### Results for single layers: maximum atomic spin moment, mean nearest-neighbour distance and density of states near the Fermi level

Calculated values of maximum atomic spin moment, mean nearest-neighbour distance and density of states near the Fermi level follow for 6 single layers. Method: PBE. Program: VASP.

```
crystal    max. spin moment of an atom (μB)  mean nearest-neighbour distance (Å)  DOS within 0.2 eV of the Fermi level (states/eV per atom)
MnGaBiTe4                               4.0                                2.869                                                       0.37
VWTeSe3                                 0.7                                2.556                                                       0.44
NbCrSe4                                 2.6                                2.528                                                       0.41
VAsBr                                   1.0                                2.521                                                       0.98
FeCl2                                   3.5                                2.469                                                       0.85
CoS2                                    0.3                                2.243                                                       1.04
```

The density of states near the Fermi level ranges from 0.37 states/eV per atom for MnGaBiTe4 to 1.04 states/eV per atom for CoS2. On the whole, the density of states near the Fermi level is lower where the mean nearest-neighbour distance is larger.

VWTeSe3 and NbCrSe4 are an exception. The mean nearest-neighbour distance of VWTeSe3, 2.556 Å, exceeds that of NbCrSe4, 2.528 Å, yet the density of states near the Fermi level of VWTeSe3 is higher: 0.44 states/eV per atom against 0.41 states/eV per atom. NbCrSe4 (2.528 Å) and VAsBr (2.521 Å) are close in mean nearest-neighbour distance, yet their density of states near the Fermi level values, 0.41 states/eV per atom and 0.98 states/eV per atom, differ clearly.